Films that contain aluminium, calculated ionisation energy, electron affinity and minimum direct gap

We calculated ionisation energy, electron affinity and minimum direct gap for 12 films that contain aluminium with HSE06@PBE. GPAW 26.7.0 was used for all runs. The results are listed below. The crystal structures were relaxed beforehand with PBE.

| crystal | crystal structure | film | ionisation energy (eV) | electron affinity (eV) | minimum direct gap (eV) |
|---|---|---|---|---|---|
| AlGaO3(001) | C2/m | 16.8 Å | 8.4 | 5.16 | 3.3 |
| AlIn5N6(10-10) | P31m | 5.3 Å | 5.8 | 4.65 | 1.2 |
| AlInS3(10-10) | R-3 | 5.5 Å | 7.1 | 4.33 | 2.8 |
| Al5GaAs6(10-10) | P31m | 6.1 Å | 5.8 | 4.28 | 2.0 |
| Al4As3P(010) | Cm | 8.0 Å | 5.9 | 3.96 | 2.2 |
| Al5P4N(100) | Imm2 | 7.5 Å | 6.1 | 3.89 | 2.3 |
| Al2GaAs2P(010) | Cm | 8.0 Å | 5.8 | 3.86 | 2.1 |
| AlGa2In3As3P3(10-10) | P31m | 18.5 Å | 5.1 | 3.84 | 1.3 |
| AlInP2(11-20) | R3m | 8.1 Å | 5.9 | 3.77 | 2.4 |
| Al2Ga2BiSbP2(11-20) | – | 8 Å, Bi at the surface | 5.1 | 3.47 | 1.6 |
| KAlF4(100) | I-4m2 | 7.3 Å | 10.9 | 2.35 | 8.6 |
| Al2O3(0001) | R-3c | 8.7 Å | 7.9 | 1.48 | 6.4 |

- Of the crystals listed, 6 contain phosphorus. Their mean ionisation energy is 5.7 eV, against 7.7 eV for the others.
- Crystals with a larger minimum direct gap mostly have a higher ionisation energy as well.
- Al2Ga2BiSbP2(11-20) and AlIn5N6(10-10) go against this tendency. Al2Ga2BiSbP2(11-20) has the larger minimum direct gap of the two (1.6 eV against 1.2 eV). Yet its ionisation energy is lower: 5.1 eV against 5.8 eV.